Results for sheets that contain sulfur: effective electron mass, effective hole mass and band gap

This table holds calculated effective electron mass, effective hole mass and band gap for 10 sheets that contain sulfur. The method was LDA, run in SIESTA. Before these calculations, the structures had been relaxed with r2SCAN+D3(BJ).

| crystal | form | electron mass (mₑ) | hole mass (mₑ) | band gap (eV) |
|---|---|---|---|---|
| Hf2Se3S | 3 layers | 0.35 | 0.2 | 0.5 |
| ZrHfTiS6 | 2 layers | 0.53 | 0.2 | 0.6 |
| ZrS2 | 5 layers | 0.50 | 2.7 | 0.8 |
| In2SeS | 3 layers | 0.15 | 2.8 | 0.9 |
| Sb4Se3S3 | 2 layers | 0.23 | 0.9 | 0.9 |
| SnSeS | single layer | 0.32 | 1.0 | 0.9 |
| WMoSeS3 | 2 layers | 0.40 | 1.1 | 1.0 |
| WMoSe2S2 | 2 layers | 0.46 | 1.2 | 1.1 |
| PtSn2S6 | single layer | 0.74 | 0.5 | 1.4 |
| W4Se7S | single layer | 0.37 | 0.5 | 1.6 |

The table shows no clear relation between the band gap and the effective hole mass. The mean band gap is 1.2 eV for the 3 crystals that contain tungsten. It is 0.9 eV for the remaining ones. In band gap, W4Se7S leads the table with 1.6 eV. Hf2Se3S comes last with 0.5 eV.